We run PBEsol calculations in Quantum ESPRESSO on 10 crystals of space group P-6m2 and collect their density and volume per atom in the table below. The mean atomic mass in the table doesn't come from the calculations. We get it straight from the formula.

| crystal | density (g/cm³) | mean atomic mass (u) | volume per atom (Å³) |
|---|---|---|---|
| AlGaAg2O4 | 6.8 | 47.1 | 11.46 |
| TaInS2 | 7.4 | 90.0 | 20.26 |
| WMoC2 | 12.3 | 76.0 | 10.22 |
| HfSiO4 | 3.2 | 45.1 | 23.08 |
| AlSi3 | 3.2 | 27.8 | 14.56 |
| La2ZnGaNi8 | 8.5 | 73.5 | 14.36 |
| K10IN3 | 1.9 | 40.0 | 35.57 |
| Sc2FeSO3 | 3.8 | 32.3 | 14.25 |
| NiPd2RuGe2 | 10.5 | 86.3 | 13.64 |
| ScAl2P3 | 3.2 | 32.0 | 16.68 |

Of all these crystals, K10IN3 shows the lowest density at 1.9 g/cm³, while WMoC2 reaches 12.3 g/cm³, the highest density here. The table shows a clear tendency. Crystals whose density is higher mostly have a mean atomic mass that is higher too. WMoC2 breaks this: its density is 12.3 g/cm³ against 7.4 g/cm³ for TaInS2, so it has the higher density, yet its mean atomic mass of 76.0 u is lower than the 90.0 u of TaInS2. Compare TaInS2 with WMoC2. The atoms of TaInS2 are heavier, but each one also gets more space: 20.26 Å³ against 10.22 Å³. Since density is the mean atomic mass divided by the volume per atom, that extra space is what makes TaInS2 the less dense one. AlSi3 and K10IN3 break the pattern too: AlSi3 has the higher density (3.2 g/cm³ against 1.9 g/cm³), yet its mean atomic mass is lower, 27.8 u against 40.0 u. The volume per atom settles it: 35.57 Å³ for K10IN3 and 14.56 Å³ for AlSi3. Density divides the mean atomic mass by that volume, so even with heavier atoms, K10IN3 ends up the less dense of the two.